## Calculated elastic constant C12 and minimum optical phonon frequency of crystals that contain calcium

Using SIESTA 5.4.2 with LDA, I calculated the elastic constant C12 and minimum optical phonon frequency of 9 crystals that contain calcium, and these are the values.

| crystal | C12 (GPa) | min. optical phonon at Γ (cm⁻¹) |
|---|---|---|
| CaAg2GeO4 (I-42m) | 109.15 | 29.48 |
| CaPb2Bi2 (P-3m1) | 46.66 | 27.70 |
| Ca4SbPO (I4mm) | 31.97 | 97.79 |
| CaP2C (R-3m) | 31.75 | 144.81 |
| CaAs2C (R-3m) | 26.97 | 95.45 |
| Ca2PI (P3m1) | 21.98 | 65.66 |
| Ca2SbI (P3m1) | 19.92 | 55.20 |
| Ca2BiI (P3m1) | 19.46 | 50.70 |
| Ca2MgSbN (P4/mmm) | 17.47 | 90.81 |

I find no clear link between the elastic constant C12 and the minimum optical phonon frequency in this set. Split by whether they contain phosphorus, the crystals give mean minimum optical phonon frequencies of 102.75 cm⁻¹ (the 3 that do) and 58.22 cm⁻¹ (the rest).